The table lists the densities of states near the Fermi level of 11 crystals of space group P6_3/mmc, calculated with r2SCAN in Quantum ESPRESSO. Before these calculations, the structures had been relaxed with PBEsol. The mean atomic mass is not a calculated result but follows from the formula.

```
crystal  DOS within 0.2 eV of the Fermi level (states/eV per atom)  mean atomic mass (u)
La                                                            1.23                   139
Zr3C2                                                         0.20                    60
ReB2                                                          0.20                    69
Zr2TiC                                                        0.55                    61
BaFeO3                                                        0.29                    48
Nb2AlC                                                        0.37                    56
WN                                                            0.31                    99
Ru3Re                                                         0.62                   122
NbP                                                           0.49                    62
RuMoN2                                                        0.71                    56
Ag                                                            0.26                   108
```

The mean atomic mass and the density of states near the Fermi level vary here without a clear connection.